Calculated minimum direct gap and effective hole mass of crystals that contain germanium

The table below lists the minimum direct gap and effective hole mass of 6 crystals that contain germanium, all calculated with revPBE in GPAW 26.7.0. Prior to the calculations reported here, each structure was relaxed with rev-vdW-DF2.

```
crystal	minimum direct gap (eV)	hole mass (mₑ)
ScGe2SbSe5 (P3m1)	0.67	0.71
ZnGeO2 (Cmc2_1)	2.08	0.72
GeS (Pnma)	1.19	0.54
Ge2SeS (P2_1/m)	1.13	0.47
Sc2Ge2S5 (P-3m1)	0.95	0.51
ScGe2SbS5 (P3m1)	0.85	1.25
```

No clear trend links the minimum direct gap to the effective hole mass in this set of results. Of the crystals in the table, ScGe2SbS5 has the largest effective hole mass (1.25 mₑ) and Ge2SeS has the smallest effective hole mass (0.47 mₑ).